**Volume per atom and band gap of crystals that contain caesium from calculation**

Calculations with vdW-DF-C09 in SIESTA supplied the volume per atom and band gap shown here for 9 crystals that contain caesium. Mean atomic mass is not a calculated result but follows from the chemical formula.

| crystal | volume per atom (Å³) | band gap (eV) | mean atomic mass (u) |
|---|---|---|---|
| Cs2HgTe (Heusler) | 40.5 | 2.0 | 149 |
| CsH (CsCl type) | 25.9 | 2.7 | 67 |
| CsPbBr3 (cubic perovskite) | 39.5 | 1.4 | 116 |
| Cs2HgS (Heusler) | 34.0 | 1.8 | 125 |
| Cs2ScAgCl6 (Fm-3m) | 26.8 | 3.2 | 63 |
| CsKZnSe2 (P-4m2) | 31.7 | 0.7 | 79 |
| CsO (Immm) | 24.1 | 2.0 | 74 |
| CsMgF3 (cubic perovskite) | 14.8 | 6.9 | 43 |
| Cs2AgBiCl6 (Fm-3m) | 30.8 | 1.7 | 80 |

Cs2HgTe has the largest volume per atom in the table, at 40.5 Å³, and CsMgF3 the smallest, at 14.8 Å³. Sorting by volume per atom shows a tendency: the larger the volume per atom, the higher the mean atomic mass, with some departures. For Cs2ScAgCl6 (volume per atom 26.8 Å³, mean atomic mass 63 u) and CsO (volume per atom 24.1 Å³, mean atomic mass 74 u), the tendency fails: the larger volume per atom belongs to Cs2ScAgCl6, yet its mean atomic mass is lower.

Whether every one of these crystals can be made is not shown by calculations like these, and some exist only on paper.